The following defect formation energy and maximum shift of a host atom values were obtained from SevenNet calculations with SevenNet-l3i5. The set comprised 17 point defects in crystals that contain oxygen.

```
crystal     crystal structure                                                                                       defect  defect formation energy (eV)  max. shift of a host atom (Å)
LiCuO                    C2/m                                            Cu-on-Li antisite (5-fold site), cell of 24 atoms                          1.68                          0.627
SnSiO4                P-42_1m                                          O vacancy (next to 2 Si and 1 Sn), cell of 23 atoms                          3.79                          0.588
K2Ge2Pb2O7                P-3                                                    O vacancy (4-fold site), cell of 25 atoms                          3.27                          0.587
Zr2HfTiO8               P-42m                                                                 Zr vacancy, cell of 23 atoms                         15.65                          0.387
KBe2BO3F2                 R32                                                                  B vacancy, cell of 35 atoms                         11.14                          0.320
NaLiTaNbO6                 R3                                                          Nb-on-Na antisite, cell of 40 atoms                          3.20                          0.300
AlInCdO4                  R3m                                                          In-on-Al antisite, cell of 28 atoms                          3.66                          0.298
LiTaO3                    R-3                                                            Li interstitial, cell of 41 atoms                         -0.97                          0.298
GeSnO4                   Cmmm                                                             H interstitial, cell of 25 atoms                          0.53                          0.241
Sc2AlGaO6                  Cm                                                             H interstitial, cell of 31 atoms                          1.14                          0.240
Li16Nb2N8O                R-3                                     Li vacancy (next to 6 Li, 3 N and 1 O), cell of 26 atoms                          1.77                          0.231
MgZn2Cd3O6               P3m1                                                          Cd-on-Mg antisite, cell of 48 atoms                          3.12                          0.192
MgZnO2                    R3m  O vacancy (next to 1 Mg and 3 Zn), +3% biaxial strain in the (0001) plane, cell of 27 atoms                          4.74                          0.183
MgGeO3                    R-3                                                                 Mg vacancy, cell of 39 atoms                          7.93                          0.170
Ru4Pb4O13               F-43m                                                    O vacancy (site 1 of 3), cell of 41 atoms                          2.99                          0.124
ScGa2InO6                  R3                                                          In-on-Sc antisite, cell of 40 atoms                          4.89                          0.057
NaGaO2                   R-3m                                                                  O vacancy, cell of 27 atoms                          5.57                          0.054
```

The maximum shift of a host atom ranged from 0.054 Å for the O vacancy in NaGaO2 to 0.627 Å for the Cu-on-Li antisite in LiCuO. Sorting the entries by defect formation energy did not bring any order into the maximum shift of a host atom. A mean maximum shift of a host atom of 0.117 Å was found for the 3 crystals that contain gallium, compared with 0.325 Å for the remainder.

The energies listed were for neutral defects, referenced to the pure elements as the source and sink of atoms.